**Computed band gaps for a set of crystals that contain oxygen**

For 11 crystals that contain oxygen, the band gaps were calculated with PBEsol using GPAW, and the results are given below. Relaxed structures from PBE served as input for the calculations reported here. The mean atomic mass listed in the table follows from the formula of each crystal rather than from the computed results. It is not shown by calculations of this type that all of these crystals can be made. Some have so far only been described on paper.

```
crystal,mean atomic mass (u),band gap (eV)
Na8TeSeO10 (P1),27.52,1.445
HfSn3O8 (P2/m),55.22,1.286
NiO (R-3m),37.35,0.720
HfTi3O8 (P3m1),37.51,3.248
Ca2ZrTiO6 (Pmm2),31.52,2.943
HgReO3 (cubic perovskite),86.96,0.000
Y3AlO6 (R3),38.97,4.484
YNbO4 (P2_1),40.97,2.848
MoTeSeO9 (Amm2),37.21,0.000
Sr3HfTi2O9 (P4/mmm),45.41,1.742
ZrGeO4 (Pmmm),37.98,0.762
```

A similar mean atomic mass does not imply a similar band gap, as seen for HfTi3O8 (37.51 u, 3.248 eV) and MoTeSeO9 (37.21 u, 0.000 eV). In this table, the band gap does not follow the mean atomic mass in any clear way.